**Crystals that contain molybdenum compared by elastic constant C11 and longitudinal speed of sound**

Here we have 9 crystals that contain molybdenum, and for each one the elastic constant C11 and longitudinal speed of sound were calculated with PET-MAD-S 1.6, using UPET.

```
crystal     structure  C11 (GPa)  longitudinal speed of sound (km/s)
WMo2N3          P-6m2        467                               6.819
Ti3W2MoSi3       I4mm        258                               5.437
WMo2N3          P-3m1        475                               6.852
RhMo3           Pm-3n        393                               5.602
W2Mo5            R-3m        328                               5.103
TiRu2Mo        P4/mmm        307                               5.426
Nb2RuMo        P4/mmm        349                               5.417
Hf2MoCN2         P3m1        395                               5.669
Zr2Mo3N5        P-6m2        445                               7.186
```

Zr2Mo3N5 comes out with the highest longitudinal speed of sound in the table, 7.186 km/s, while W2Mo5 has the lowest, 5.103 km/s. Looking across the table, a higher longitudinal speed of sound tends to come with a higher elastic constant C11. The tendency does not hold for every pair. Ti3W2MoSi3 has the higher longitudinal speed of sound (5.437 km/s against 5.103 km/s for W2Mo5), yet its elastic constant C11 of 258 GPa is lower than that of W2Mo5, at 328 GPa. Ti3W2MoSi3 and Nb2RuMo have nearly the same longitudinal speed of sound, 5.437 km/s and 5.417 km/s, yet their elastic constants C11 are clearly apart, at 258 GPa and 349 GPa. If you split the table, the 4 crystals that contain nitrogen come to a mean longitudinal speed of sound of 6.631 km/s, and the rest to 5.397 km/s.